## On the elastic constant C44 and elastic constant C11 of crystals of space group P4/mmm that contain rhodium

The following table holds calculated elastic constant C44 and elastic constant C11 for 9 crystals of space group P4/mmm that contain rhodium. The calculations used SevenNet-l3i5 and were run in SevenNet.

<table>
<tr><th>crystal</th><th>C44 (GPa)</th><th>C11 (GPa)</th></tr>
<tr><td>Al2PtRh</td><td>54.09</td><td>168</td></tr>
<tr><td>Ga2PtRh</td><td>12.70</td><td>170</td></tr>
<tr><td>Ti2PtRh</td><td>48.81</td><td>190</td></tr>
<tr><td>Al4CoRhIr2</td><td>100.31</td><td>245</td></tr>
<tr><td>NbCo2Rh</td><td>79.55</td><td>292</td></tr>
<tr><td>Al4Fe2CoRh</td><td>120.24</td><td>295</td></tr>
<tr><td>NbNi2Rh</td><td>84.29</td><td>309</td></tr>
<tr><td>TaCo2Rh</td><td>82.12</td><td>311</td></tr>
<tr><td>AlCuRh2</td><td>113.44</td><td>318</td></tr>
</table>

No crystal here exceeds AlCuRh2 in elastic constant C11, and none falls below Al2PtRh. On the whole, a higher elastic constant C44 goes with a higher elastic constant C11. The tendency does not hold for Al4CoRhIr2 and TaCo2Rh. Although Al4CoRhIr2 has a higher elastic constant C44 (100.31 GPa, compared with 82.12 GPa), its elastic constant C11 is lower: 245 GPa against 311 GPa. Taking the 3 crystals that contain platinum as a group, their mean elastic constant C11 is 176 GPa, against 295 GPa for all others.